The effective electron mass, minimum direct gap and effective hole mass in this table belong to 10 crystals of three elements and result from calculations with PBE in GPAW with local orbitals. The formula alone fixes the mean atomic mass, so this column does not come from the calculations.

```
crystal          electron mass (mₑ)  minimum direct gap (eV)  hole mass (mₑ)  mean atomic mass (u)
AlIn4P5 (Imm2)                0.076                      0.9             0.2                 64.11
Zn2TeS (P-4m2)                0.115                      0.9             0.2                 72.60
HfTiS4 (Pc)                   0.819                      0.6             0.5                 59.10
Zn3CdS4 (P3m1)                0.156                      1.5             0.5                 54.60
Si5SnC6 (Cm)                  0.372                      2.3             0.7                 27.60
TiSn3S8 (R-3m)                0.653                      0.6             0.9                 55.04
TaBi3O7 (P-1)                 1.329                      2.6             0.9                 83.63
TiSiO4 (R-3m)                 1.186                      3.1             1.1                 23.32
SnSiO4 (I4_1md)               0.249                      1.9             1.5                 35.13
Y2ZrO5 (Cmcm)                 0.550                      4.6             1.7                 43.63
```

The 4 crystals that contain oxygen have a mean effective hole mass of 1.3 mₑ. The others average 0.5 mₑ. Sort the table by effective hole mass, and the minimum direct gap mostly increases along with it. TiSn3S8 and Zn3CdS4 go against the tendency. The effective hole mass of TiSn3S8 is larger (0.9 mₑ, compared with 0.5 mₑ), and still its minimum direct gap is smaller: 0.6 eV compared with 1.5 eV. Compare HfTiS4 and AlIn4P5 as well. Of the two, HfTiS4 shows the larger effective hole mass, 0.5 mₑ against 0.2 mₑ, and still its minimum direct gap of 0.6 eV is smaller than the 0.9 eV of AlIn4P5.